We calculated the net spin moment per atom and volume per atom of 6 crystals of space group Cm. The method was PBEsol. The program was Quantum ESPRESSO. The results are collected in the table below. The column with the mean atomic mass needs no calculation. You can get it from the formula alone.

| crystal | mean atomic mass (u) | net moment per atom (μB) | volume per atom (Å³) |
|---|---|---|---|
| MnHgTe2 | 127.7 | 0.000 | 31.922 |
| TiCrCN | 31.5 | 0.000 | 8.967 |
| VW2MoO10 | 48.2 | 0.111 | 12.765 |
| Mn3TlAuO8 | 53.4 | 0.645 | 11.402 |
| TiMn2MoO7 | 33.2 | 0.909 | 13.032 |
| MnCdSeS | 69.6 | 1.250 | 24.526 |

Now compare the volume per atom with the mean atomic mass. Crystals with a larger volume per atom mostly have a higher mean atomic mass as well. This is a tendency, not a strict rule. Be careful with this trend. For TiMn2MoO7, the volume per atom is 13.032 Å³ and the mean atomic mass is 33.2 u. For Mn3TlAuO8, the volume per atom is 11.402 Å³ and the mean atomic mass is 53.4 u. Here the larger volume per atom comes with a mean atomic mass that is lower. Let us compare averages. The 3 crystals that contain oxygen have a mean volume per atom of 12.400 Å³. The rest have a mean volume per atom of 21.805 Å³. Let us start with the volume per atom. MnHgTe2 has the largest volume per atom in the table, at 31.922 Å³. TiCrCN has the smallest, at 8.967 Å³.